# Table of mean nearest-neighbour distance, formation energy and density: crystals of space group R-3m

For this table we calculated the mean nearest-neighbour distance, formation energy and density of 10 crystals of space group R-3m, using PBEsol as implemented in Quantum ESPRESSO.

```
crystal	mean nearest-neighbour distance (Å)	formation energy (eV/atom)	density (g/cm³)
CaMgS2	2.67	-1.840	2.7
Mg3ZnO4	2.11	-2.431	4.4
Ba10As5Br4Cl	3.27	-1.682	4.7
Cs2CdSe2O6	2.04	-1.344	5.2
ScGaN2	2.16	-1.109	5.8
MoB2	1.93	-0.493	7.2
Al3Ir	2.62	-0.332	7.5
CsPt2Se3	2.63	-0.652	7.6
Hf4WSi5	2.60	-0.396	9.6
Cu6Au	2.51	0.061	11.1
```

At the upper end of the mean nearest-neighbour distance range is Ba10As5Br4Cl, with 3.27 Å. At the lower end is MoB2, with 1.93 Å. The formation energy does not follow the mean nearest-neighbour distance in any obvious pattern within this set. For CaMgS2 and Al3Ir the mean nearest-neighbour distance is almost the same (2.67 Å versus 2.62 Å), yet the formation energy of CaMgS2 is -1.840 eV/atom and that of Al3Ir is -0.332 eV/atom.